The table lists the maximum zone-centre phonon frequency without LO shift, elastic constant C11 and mean nearest-neighbour distance of 10 crystals that contain sulfur, as calculated with PBEsol+D3 in SIESTA.

```
crystal,structure,"max. phonon at Γ, no LO shift (cm⁻¹)",C11 (GPa),mean nearest-neighbour distance (Å)
In2SeS,P6_3mc,282,72,2.587
Cd5TeSe2S2,I-4m2,298,88,2.569
Cd4TeS3,P3m1,314,85,2.524
ZnCd3SeS3,R3m,322,105,2.393
Mg3Te2S,I-4m2,329,72,2.618
Mg4TeS3,P3m1,396,77,2.481
Al4Se3S,P3m1,483,100,2.421
Al2SeS,R3m,489,104,2.389
Al2SeS,P6_3mc,491,104,2.387
SiPbCS,R3m,967,86,2.039
```

A general tendency is observed for the elastic constant C11 to fall as the mean nearest-neighbour distance rises. The tendency is not followed by ZnCd3SeS3 and SiPbCS. Although the mean nearest-neighbour distance of ZnCd3SeS3 is larger (2.393 Å against 2.039 Å), its elastic constant C11 is higher than that of SiPbCS (105 GPa against 86 GPa). In2SeS and Cd5TeSe2S2 are nearly alike in mean nearest-neighbour distance (2.587 Å and 2.569 Å) yet differ clearly in elastic constant C11 (72 GPa and 88 GPa). The mean elastic constant C11 is 103 GPa among the 3 crystals that contain aluminium and 84 GPa among the others.